**Crystals that contain zinc: Young's modulus and c-axis phonon-limited hole mobility at 300 K**

The table lists Young's modulus and c-axis phonon-limited hole mobility at 300 K for 6 crystals that contain zinc, calculated with PBEsol in Quantum ESPRESSO. Mobilities combine HSE06 bands (VASP) with GGA electron–phonon couplings (Quantum ESPRESSO).

```
crystal           Young's modulus (GPa)  c-axis phonon-limited hole mobility at 300 K (cm²/(V s))
ZnSiN2 (P3m1)                     243.3                                                     11.57
Ca2ZnN2 (I4/mmm)                  122.1                                                     15.90
MgZnSe2 (R-3m)                     89.8                                                      6.55
Zn2TeS (R3m)                       71.6                                                     38.83
Zn2TeS (P3m1)                      69.8                                                     29.59
MgZnTe2 (P-4m2)                    43.0                                                     59.93
```

A higher c-axis phonon-limited hole mobility at 300 K tends to go with a lower Young's modulus. ZnSiN2 and MgZnSe2 break the pattern. The c-axis phonon-limited hole mobility at 300 K of ZnSiN2 is higher (11.57 cm²/(V s) against 6.55 cm²/(V s)), but its Young's modulus is higher (243.3 GPa against 89.8 GPa). Of all entries, ZnSiN2 has the highest Young's modulus (243.3 GPa) and MgZnTe2 the lowest (43.0 GPa). Averaged over the 3 crystals that contain tellurium, the Young's modulus is 61.5 GPa. Over the remaining crystals it is 151.7 GPa.